## Elastic constant C44 and minimum optical phonon frequency of crystals of space group P3m1

The following table holds 7 crystals of space group P3m1. For each of them the elastic constant C44 and minimum optical phonon frequency were calculated with PET-OMat-S, and the program used was UPET 0.3.1.

```
crystal     C44 (GPa)  min. optical phonon at Γ (cm⁻¹)
WSiN2           135.2                              177
CuPd2Sb          52.0                               66
Zn2Be2SeS3       33.3                               50
CoAgAu4Sn6       25.7                               28
Mg4CdS5          18.2                               26
Hg3SeS2          13.9                               23
VTlSnC            4.0                               32
```

The elastic constant C44 is highest for WSiN2, at 135.2 GPa, and lowest for VTlSnC, at 4.0 GPa. If we compare two crystals, the one with the higher elastic constant C44 will in most cases also have the higher minimum optical phonon frequency. Mg4CdS5 and VTlSnC go against this. Although Mg4CdS5 has the higher elastic constant C44 of the two (18.2 GPa and 4.0 GPa), its minimum optical phonon frequency of 26 cm⁻¹ is lower than the 32 cm⁻¹ of VTlSnC.